## Crystals that contain lead compared by band gap and mean nearest-neighbour distance

This table gives the band gap and mean nearest-neighbour distance of 14 crystals that contain lead. The figures were calculated, using r2SCAN+rVV10 within the unnamed code.

| crystal | structure | band gap (eV) | mean nearest-neighbour distance (Å) |
|---|---|---|---|
| Sr3PbO4 | I4mm | 2.624 | 2.37 |
| GaPb2SbO6 | P4/mmm | 1.446 | 2.10 |
| SnPbBr4 | P4/nmm | 1.432 | 2.93 |
| PbBi2Te4 | R-3m | 0.832 | 3.13 |
| Pb2TeSe | R-3m | 0.799 | 3.12 |
| PbSnS2 | Amm2 | 0.746 | 2.64 |
| MgCdPb2O4 | I4mm | 0.635 | 2.17 |
| Pb2SeS | P4mm | 0.470 | 2.95 |
| SnPbSeS | R3m | 0.148 | 2.94 |
| CdCuPb2O4 | I4mm | 0.000 | 2.13 |
| CdPbSe2 | P4mm | 0.000 | 2.77 |
| ThPtPb | P-62m | 0.000 | 2.94 |
| Sr2NbPbO6 | P4/mmm | 0.000 | 2.21 |
| CdPbSe2 | P-6m2 | 0.000 | 2.69 |

Sorting the crystals by mean nearest-neighbour distance does not bring any clear order to the band gap.